Point defects in crystals that contain nitrogen: change in volume per atom, density of states near the Fermi level and distance to the site's neighbours

The table lists the change in volume per atom, density of states near the Fermi level and distance to the site's neighbours of 16 point defects in crystals that contain nitrogen, as calculated with PBEsol in VASP.

| crystal | crystal structure | defect | change in volume (%) | DOS within 0.4 eV of the Fermi level (states/eV per atom) | mean distance to neighbours (Å) |
|---|---|---|---|---|---|
| YSc2N3 | P-3m1 | Se-doped, cell of 24 atoms | 5.309 | 0.1 | 2.4791 |
| TaWN2 | Pmm2 | 25% Sb | 4.914 | 0.3 | 2.3840 |
| Ti2CN | P4/mmm | Ge-doped, cell of 32 atoms | 4.156 | 0.3 | 2.3123 |
| Ti2NbCN2 | Immm | 10% P | 3.685 | 0.4 | 2.3327 |
| ZrHf4N5 | I4/m | 6.67% Cl | 3.136 | 0.3 | 2.4886 |
| HfTi3N2 | Pmn2_1 | 12.5% C | 0.758 | 0.5 | 2.1397 |
| Hf5NbC2N4 | P-3m1 | 20% Zr | 0.703 | 0.3 | 2.2958 |
| Hf2Ti2C3N | R3m | 8.33% B | 0.632 | 0.2 | 2.2549 |
| Hf2Ti3CN4 | R-3m | 25% Zr | 0.445 | 0.4 | 2.2654 |
| TiN | I4/mmm | 6.25% C, −0.75% biaxial strain in the (001) plane | 0.181 | 0.4 | 2.0814 |
| TiNb7N8 | Pmm2 | 7.14% Ta | 0.005 | 0.3 | 2.1806 |
| Nb3CN2 | P-6m2 | O-doped, cell of 24 atoms | -0.432 | 0.3 | 2.2426 |
| ZrTiN2 | P4/mmm | 25% Hf | -0.587 | 0.4 | 2.1785 |
| Ti6CN5 | P2/m | 8.33% V | -0.822 | 0.4 | 2.0963 |
| Hf4CN3 | Cmmm | Mo-doped, cell of 32 atoms | -0.851 | 0.3 | 2.2656 |
| HfN | rock salt | 25% Li | -4.388 | 0.1 | 2.2118 |

A tendency can be seen for the distance to the site's neighbours to be larger in crystals whose change in volume per atom is larger. An exception is found for HfTi3N2 with 12.5% C and Mo-doped Hf4CN3: the change in volume per atom of HfTi3N2 with 12.5% C is larger (0.758 % against -0.851 %), yet its distance to the site's neighbours is smaller (2.1397 Å against 2.2656 Å). The distance to the site's neighbours of ZrHf4N5 with 6.67% Cl, 2.4886 Å, is the largest value in the table. At the other end, 2.0814 Å is obtained for TiN with 6.25% C.